The table below lists the formation energy and lattice parameter a of 16 crystals with the half-Heusler structure. All values were calculated with MACE-MPA-0 using MACE 0.3.16.

| crystal | formation energy (eV/atom) | a (Å) |
|---|---|---|
| ScRhTe | -1.06 | 6.2964 |
| PbICl | -0.95 | 7.5373 |
| LuNiSb | -0.90 | 6.2562 |
| ScAuSn | -0.75 | 6.5324 |
| HfNiSn | -0.63 | 6.1074 |
| TiNiSb | -0.59 | 5.9154 |
| TiRuSb | -0.51 | 6.1312 |
| MgNiSb | -0.42 | 6.1056 |
| MgScGa | -0.27 | 6.4885 |
| YRuBi | -0.24 | 6.6710 |
| ZnNiSb | -0.23 | 5.9708 |
| GaCuPt | -0.16 | 5.7787 |
| MnCoSi | -0.12 | 5.4519 |
| AlCoCu | 0.20 | 5.5500 |
| ZnAlC | 0.60 | 5.2682 |
| AlGaC | 0.83 | 5.4274 |

In general, a higher formation energy is accompanied by a smaller lattice parameter a, although the relation is not strict. An exception is provided by YRuBi and HfNiSn. The formation energy is higher for YRuBi, at -0.24 eV/atom compared with -0.63 eV/atom, yet the lattice parameter a of YRuBi is larger, at 6.6710 Å compared with 6.1074 Å. MgScGa and TiNiSb constitute a further case in which the tendency is not obeyed. Despite the higher formation energy of MgScGa (-0.27 eV/atom, as against -0.59 eV/atom), the lattice parameter a calculated for MgScGa, 6.4885 Å, is larger than the 5.9154 Å of TiNiSb. Of the crystals listed, 3 contain aluminium. Their mean lattice parameter a is 5.4152 Å, against 6.2494 Å for the others. The lattice parameter a ranges from 5.2682 Å for ZnAlC to 7.5373 Å for PbICl.